Electron affinity, ionisation energy and band gap across films that contain oxygen

For 7 films that contain oxygen, the electron affinity, ionisation energy and band gap were calculated with optB88-vdW using CP2K, and the results are collected below. The crystal structures were relaxed with r2SCAN before these calculations.

```
crystal         crystal structure    film  electron affinity (eV)  ionisation energy (eV)  band gap (eV)
NaReO4(001)                I4_1/a   5.8 Å                    4.56                   8.320           3.76
HfO2(001)                    Pbca  15.2 Å                    3.84                   7.585           3.75
NaSbO3(11-20)                 R-3  10.7 Å                    5.19                   7.303           2.11
SrBi2O6(11-20)              P-31m   8.4 Å                    6.47                   7.198           0.73
HfTiO4(100)                 I-4m2   7.8 Å                    4.14                   7.102           2.96
GaCuO2(11-20)                R-3m   8.9 Å                    4.35                   4.939           0.58
Cs2O(11-20)                  R-3m   4.1 Å                    1.60                   2.342           0.75
```

NaReO4(001) has the highest ionisation energy in the table, at 8.320 eV, and Cs2O(11-20) the lowest, at 2.342 eV. In general, where the ionisation energy is higher, the band gap is larger too, with some exceptions. NaSbO3(11-20) does not fit this tendency. Its ionisation energy is higher than that of HfTiO4(100) (7.303 eV against 7.102 eV), yet its band gap is smaller (2.11 eV against 2.96 eV). Although the ionisation energy is almost the same for NaSbO3(11-20) and SrBi2O6(11-20), at 7.303 eV and 7.198 eV, the band gap differs clearly: 2.11 eV against 0.73 eV.